The values in the following table, the Debye temperature, bulk modulus and maximum zone-centre phonon frequency without LO shift of 15 crystals that contain cadmium, were obtained from SevenNet-l3i5+D3(BJ) calculations in SevenNet.

```
crystal      structure  elastic Debye temperature (K)  bulk modulus (GPa)  max. phonon at Γ, no LO shift (cm⁻¹)
CdS           wurtzite                            187               58.32                                 285.2
MgZn4CdO6           Cm                            357              126.60                                 595.3
KCdHCO3          P-6m2                            284               55.47                                1429.2
Mg4CdO5           Immm                            663              155.48                                 615.1
Cs3CdCl5        I4/mcm                            138               12.43                                 267.2
Zn3CdHg2S6          Cm                            214               64.29                                 315.1
CdSnO3             R32                            356              145.10                                 611.0
In2Cd3SnO8          Cm                            267              121.32                                 660.8
Cd4SiSnO8         P2/m                            381              157.42                                 746.9
Cd4SiGeO8         P2/m                            414              172.51                                 719.7
KCdCClO3         P-6m2                            291               48.15                                1380.9
Cd3HgTe2Se2       P3m1                            135               41.66                                 182.3
CdPdO3              Cc                            229               91.78                                 601.5
CdAg2GeSe4       I-42m                            144               52.21                                 259.9
MgCd2HgS4           Cm                            193               55.54                                 329.4
```

On the whole, the bulk modulus is higher where the Debye temperature is higher, although the rule is not strict. KCdCClO3 and CdS provide a counterexample. The Debye temperature of KCdCClO3 is higher (291 K against 187 K), but the bulk modulus of KCdCClO3 is lower (48.15 GPa against 58.32 GPa). Among these crystals, Cs3CdCl5 has the lowest bulk modulus, 12.43 GPa, and Cd4SiGeO8 the highest, 172.51 GPa.